Values of electron affinity, ionisation energy and band gap for 6 films with (110) faces. They were calculated in the unnamed plane-wave code with HSEsol. The crystal structures come from an earlier relaxation with r2SCAN.

| crystal | crystal structure | film | electron affinity (eV) | ionisation energy (eV) | band gap (eV) |
|---|---|---|---|---|---|
| CdGeAs2(110) | I-42d | 16.8 Å | 4.243 | 5.4 | 1.12 |
| LaNiBi(110) | half-Heusler | 11.7 Å | 3.168 | 3.6 | 0.41 |
| K2SiF6(110) | Fm-3m | 11.4 Å | 0.974 | 9.9 | 8.97 |
| ThSiO4(110) | I4_1/amd | 7.6 Å | 2.450 | 8.1 | 5.62 |
| ThCl4(110) | I4_1/amd | 11.9 Å | 3.824 | 9.1 | 5.30 |
| InAgSe2(110) | I-42d | 13.1 Å | 4.602 | 6.2 | 1.61 |

The largest band gap is that of K2SiF6(110), at 8.97 eV. The smallest band gap is that of LaNiBi(110), at 0.41 eV. The ionisation energy follows the band gap in most cases. A larger band gap tends to mean a higher ionisation energy. ThSiO4(110) goes against this: its band gap is larger than that of ThCl4(110) (5.62 eV against 5.30 eV), yet its ionisation energy is lower (8.1 eV against 9.1 eV).